**A comparison of change in volume per atom, distance to the site's neighbours, substitution energy and density of states near the Fermi level across chlorine-doped crystals**

The table below lists the change in volume per atom, distance to the site's neighbours, substitution energy and density of states near the Fermi level of 8 chlorine-doped crystals, all calculated with PBE+D3(BJ) in the unnamed plane-wave code.

| crystal | crystal structure | defect | change in volume (%) | mean distance to neighbours (Å) | substitution energy (eV) | DOS within 0.4 eV of the Fermi level (states/eV per atom) |
|---|---|---|---|---|---|---|
| Hf2Te2SeS | Cm | Cl-doped, cell of 24 atoms | 0.1 | 2.652 | 0.184 | 0.2 |
| HfTaTeSe3 | Pm | Cl-doped, cell of 24 atoms | -0.3 | 2.615 | -0.220 | 0.4 |
| TaMoSe2S2 | P-6m2 | Cl-doped, cell of 24 atoms | 0.5 | 2.560 | -0.465 | 0.3 |
| TiTaMo2S8 | Pmm2 | Cl-doped, cell of 48 atoms | 0.5 | 2.489 | -0.875 | 0.5 |
| TaMoSe4 | P-6m2 | Cl-doped, cell of 24 atoms | -1.3 | 2.481 | 0.292 | 0.4 |
| WTe2 | Pmn2_1 | Cl-doped, cell of 24 atoms | -0.1 | 2.475 | -0.189 | 0.3 |
| WMoTe4 | P2_1/m | Cl-doped, cell of 24 atoms | 0.1 | 2.472 | -0.184 | 0.3 |
| NbVW2S8 | Pmm2 | Cl-doped, cell of 24 atoms | -1.5 | 2.471 | 0.817 | 0.4 |

Among these crystals, Cl-doped NbVW2S8 has the highest substitution energy, at 0.817 eV, while Cl-doped TiTaMo2S8 has the lowest, at -0.875 eV. In most cases, a crystal with a larger change in volume per atom than another has a lower substitution energy. Among the departures from this tendency is Cl-doped Hf2Te2SeS. Its change in volume per atom of 0.1 % exceeds the -0.3 % of Cl-doped HfTaTeSe3, whereas its substitution energy (0.184 eV) is higher than the -0.220 eV found for Cl-doped HfTaTeSe3. Averaged over the 4 crystals that contain tantalum, the substitution energy is -0.317 eV, while the remaining crystals average 0.157 eV. These energies describe neutral defects and are referred to the pure elements as the source and sink of atoms.